Calculated volume per atom and density of crystals that contain iridium

For 11 crystals that contain iridium, the volume per atom and density were calculated with SevenNet-0, using SevenNet, and are collected in the table. The mean atomic mass was obtained from the formula, not from the calculations.

```
crystal             mean atomic mass (u)  volume per atom (Å³)  density (g/cm³)
Pt4Ir (I4/m)                      194.51                 15.53            20.79
IrRu (P-3m1)                      146.64                 14.23            17.11
ScIr3 (Cu3Au type)                155.40                 15.41            16.74
CoIrRu (P3m1)                     117.41                 13.38            14.58
NbIr (Pmma)                       142.56                 16.25            14.57
Cu6PtIr3 (P-6m2)                  115.30                 13.50            14.18
FeNi2Ir (Heusler)                  91.36                 11.81            12.85
IrO2 (fluorite)                    74.74                 10.04            12.36
EuIr2Ge2 (I4/mmm)                 136.33                 18.88            11.99
Ni2Cu3Ir (P3m1)                    83.37                 12.19            11.35
IrRuSiGe (Pmn2_1)                  98.50                 14.68            11.14
```

The largest volume per atom in the table is found for EuIr2Ge2 (18.88 Å³), the smallest for IrO2 (10.04 Å³). Crystals with a higher mean atomic mass mostly have a larger volume per atom as well. Not all crystals follow this pattern. For ScIr3, the mean atomic mass is 155.40 u and thus higher than the 136.33 u of EuIr2Ge2, while the volume per atom of ScIr3 (15.41 Å³) is smaller than that of EuIr2Ge2 (18.88 Å³).